Calculations with PBE in CP2K 2026.2 gave the density, mean nearest-neighbour distance and elastic constant C13 of 9 crystals that contain yttrium, which are collected in this table.

```json
[
  {"crystal": "YGaN2", "structure": "R3m", "density (g/cm³)": 5.08, "mean nearest-neighbour distance (Å)": 2.06, "C13 (GPa)": 78.79},
  {"crystal": "YAlN2", "structure": "P4/mmm", "density (g/cm³)": 4.86, "mean nearest-neighbour distance (Å)": 2.30, "C13 (GPa)": 99.50},
  {"crystal": "YNi2Si2", "structure": "I4/mmm", "density (g/cm³)": 5.78, "mean nearest-neighbour distance (Å)": 2.46, "C13 (GPa)": 102.32},
  {"crystal": "LiY3Se2S3", "structure": "P-62m", "density (g/cm³)": 2.79, "mean nearest-neighbour distance (Å)": 2.51, "C13 (GPa)": 18.68},
  {"crystal": "LiY3Te2S3", "structure": "P-62m", "density (g/cm³)": 2.97, "mean nearest-neighbour distance (Å)": 2.57, "C13 (GPa)": 17.76},
  {"crystal": "LiYS2", "structure": "R-3m", "density (g/cm³)": 3.24, "mean nearest-neighbour distance (Å)": 2.74, "C13 (GPa)": 20.79},
  {"crystal": "Y4As2Se3", "structure": "P-6m2", "density (g/cm³)": 4.90, "mean nearest-neighbour distance (Å)": 2.84, "C13 (GPa)": 23.64},
  {"crystal": "Y2Te2S", "structure": "P-6m2", "density (g/cm³)": 4.52, "mean nearest-neighbour distance (Å)": 2.91, "C13 (GPa)": 12.82},
  {"crystal": "Y2GaAg", "structure": "P4/mmm", "density (g/cm³)": 6.25, "mean nearest-neighbour distance (Å)": 3.12, "C13 (GPa)": 53.27}
]
```

The highest elastic constant C13 in the table, 102.32 GPa, was found for YNi2Si2. The lowest, 12.82 GPa, was found for Y2Te2S. The density tended to follow the elastic constant C13. Crystals whose elastic constant C13 was higher generally showed a higher density. The tendency did not hold for YAlN2 and Y2GaAg. YAlN2 had an elastic constant C13 of 99.50 GPa and a density of 4.86 g/cm³, while Y2GaAg had 53.27 GPa and 6.25 g/cm³, so the higher elastic constant C13 came with the lower density. In the comparison of LiY3Se2S3 with Y2Te2S, the tendency was broken as well. The elastic constant C13 of LiY3Se2S3 was higher than that of Y2Te2S (18.68 GPa against 12.82 GPa), but its density was lower (2.79 g/cm³ against 4.52 g/cm³). A mean elastic constant C13 of 17.51 GPa was found for the 4 crystals that contain sulfur, compared with 71.50 GPa for the remaining ones.